**Computed maximum shift of a host atom and outward shift of the neighbours across chlorine vacancies**

Using PET-OMat-S+D3(BJ) in UPET, the maximum shift of a host atom and outward shift of the neighbours were calculated for 10 chlorine vacancies, and the results are tabulated below.

| crystal | crystal structure | defect | max. shift of a host atom (Å) | mean outward shift of neighbours (Å) |
|---|---|---|---|---|
| HfCl4 | P2/c | Cl vacancy (1-fold site), cell of 29 atoms | 0.64 | 0.62 |
| MgZnCl4 | P2/m | Cl vacancy (next to 1 Mg and 2 Zn), cell of 23 atoms | 0.46 | 0.00 |
| Cs3Rb3IBr2Cl3 | Cmm2 | Cl vacancy (next to 2 Br, 4 Cl, 4 Cs and 4 Rb), cell of 35 atoms | 0.40 | 0.01 |
| NbS2Cl2 | C2/m | Cl vacancy, cell of 29 atoms | 0.25 | 0.18 |
| KNaCl2 | P4/mmm | Cl vacancy (next to 4 K and 2 Na), cell of 31 atoms | 0.23 | 0.06 |
| Na3Li3I2Cl4 | P2/m | Cl vacancy (site 1 of 2), cell of 23 atoms | 0.23 | 0.07 |
| BiTeCl | P6_3mc | Cl vacancy, +1.6% biaxial strain in the (0001) plane, cell of 23 atoms | 0.15 | -0.08 |
| CsSrCl3 | Cmcm | Cl vacancy (5-fold site), cell of 29 atoms | 0.15 | 0.04 |
| BiSCl | Pnma | Cl vacancy, cell of 23 atoms | 0.13 | 0.12 |
| K2BrCl | P4/mmm | Cl vacancy, cell of 31 atoms | 0.11 | 0.10 |

The largest outward shift of the neighbours belongs to the Cl vacancy in HfCl4 and the smallest outward shift of the neighbours to the Cl vacancy in BiTeCl. The maximum shift of a host atom does not follow the outward shift of the neighbours in any clear way here.